For this exercise I calculated the band gaps of 13 crystals of three elements with HSE06, running VASP 6.6.1, and collected the results in the table below. All calculations start from structures relaxed with another method, PBEsol. Only the mean atomic mass is not a calculated result here. The formula determines it.

```json
[
  {"crystal": "Mg3ZnF8 (Imm2)", "mean atomic mass (u)": 24.19, "band gap (eV)": 7.87},
  {"crystal": "Li2HfO3 (C2/c)", "mean atomic mass (u)": 40.06, "band gap (eV)": 6.04},
  {"crystal": "Y3NbO7 (Cmcm)", "mean atomic mass (u)": 42.87, "band gap (eV)": 4.32},
  {"crystal": "HfSn3O8 (Cmmm)", "mean atomic mass (u)": 55.22, "band gap (eV)": 3.60},
  {"crystal": "KNbO3 (cubic perovskite)", "mean atomic mass (u)": 36.00, "band gap (eV)": 2.76},
  {"crystal": "InBN2 (P3m1)", "mean atomic mass (u)": 38.41, "band gap (eV)": 1.90},
  {"crystal": "LiTlSe2 (I-42d)", "mean atomic mass (u)": 92.32, "band gap (eV)": 1.69},
  {"crystal": "TiPdSi (half-Heusler)", "mean atomic mass (u)": 60.79, "band gap (eV)": 1.17},
  {"crystal": "GaIn7N8 (P3m1)", "mean atomic mass (u)": 61.59, "band gap (eV)": 0.85},
  {"crystal": "Si3Ge4Sn (Amm2)", "mean atomic mass (u)": 61.69, "band gap (eV)": 0.62},
  {"crystal": "HfTeF2 (P4/mmm)", "mean atomic mass (u)": 86.02, "band gap (eV)": 0.62},
  {"crystal": "HfAlPd2 (I4/mmm)", "mean atomic mass (u)": 104.58, "band gap (eV)": 0.00},
  {"crystal": "TiMoN2 (P3m1)", "mean atomic mass (u)": 42.96, "band gap (eV)": 0.00}
]
```

On the whole, mean atomic mass falls as band gap rises in this table, though not in every case. Compare LiTlSe2 with TiMoN2: with band gap values of 1.69 eV and 0.00 eV, the band gap of LiTlSe2 is larger. Its mean atomic mass, however, is higher, at 92.32 u against 42.96 u. A mean band gap of 4.18 eV holds for the 4 crystals that contain oxygen, and one of 1.64 eV for all others.